All ionisation energy, band gap and electron affinity values in the following table come from rSCAN calculations in VASP. The table covers 6 films that contain chlorine. I took crystal structures that had already been relaxed with r2SCAN.

| crystal | crystal structure | film | ionisation energy (eV) | band gap (eV) | electron affinity (eV) |
|---|---|---|---|---|---|
| InCl(001) | Cmcm | 13.4 Å | 5.2 | 1.952 | 3.26 |
| CaCl2(001) | Pnnm | 6.2 Å | 6.9 | 5.377 | 1.50 |
| YTeCl(11-20) | P6_3mc | 8.5 Å | 5.6 | 2.125 | 3.48 |
| CdCl2(001) | Pnnm | 9.7 Å | 7.7 | 3.027 | 4.69 |
| KCl(110) | rock salt | 8.8 Å | 6.1 | 5.083 | 1.06 |
| SrCaPCl(110) | P4/mmm | 12.1 Å | 3.6 | 1.028 | 2.54 |

I see a tendency for ionisation energy and band gap to go up together, with some exceptions. Not every pair fits. The band gap of CdCl2(001) is smaller than that of CaCl2(001) (3.027 eV against 5.377 eV), although the ionisation energy of CdCl2(001) is higher (7.7 eV against 6.9 eV).